**Crystals of space group R-3 that contain oxygen compared by maximum zone-centre phonon frequency without LO shift, Poisson's ratio and mean nearest-neighbour distance**

The maximum zone-centre phonon frequency without LO shift, Poisson's ratio and mean nearest-neighbour distance of 14 crystals of space group R-3 that contain oxygen were calculated with MACE-MPA-0, using MACE 0.3.16, and are collected in the table.

```
crystal        max. phonon at Γ, no LO shift (cm⁻¹)  Poisson's ratio  mean nearest-neighbour distance (Å)
LaScB2O6                                    1180.35           0.3366                               1.5687
Sc2TeO6                                      781.08           0.1628                               1.9574
Cd4SiGeSn2O12                                716.55           0.3010                               1.9686
La2MgSiO6                                    704.96           0.2793                               1.9717
MgHfO3                                       633.21           0.2807                               2.0509
MgTiBi2O6                                    658.34           0.2441                               2.0868
Sc3InO6                                      667.04           0.3001                               2.0870
Na2NbBiO6                                    760.56           0.3166                               2.0927
ScInO3                                       594.45           0.3100                               2.1028
Y6MoO12                                      726.69           0.3065                               2.1187
La2TiPbO6                                    611.38           0.3216                               2.1246
ScFeBi2O6                                    610.73           0.2739                               2.1479
La2FeBiO6                                    510.74           0.3385                               2.1507
SnPbBi2O6                                    558.69           0.3072                               2.2032
```

The extremes of maximum zone-centre phonon frequency without LO shift are LaScB2O6 with 1180.35 cm⁻¹ and La2FeBiO6 with 510.74 cm⁻¹. There is a general tendency for the maximum zone-centre phonon frequency without LO shift to decrease as the mean nearest-neighbour distance increases. The tendency does not hold for Y6MoO12 and MgHfO3. Although Y6MoO12 has the larger mean nearest-neighbour distance of the two (2.1187 Å, 2.0509 Å), its maximum zone-centre phonon frequency without LO shift of 726.69 cm⁻¹ is higher than the 633.21 cm⁻¹ of MgHfO3. Na2NbBiO6 and La2MgSiO6 are a further exception. Na2NbBiO6 has the larger mean nearest-neighbour distance (2.0927 Å against 1.9717 Å), yet its maximum zone-centre phonon frequency without LO shift of 760.56 cm⁻¹ is higher than that of La2MgSiO6, which is 704.96 cm⁻¹.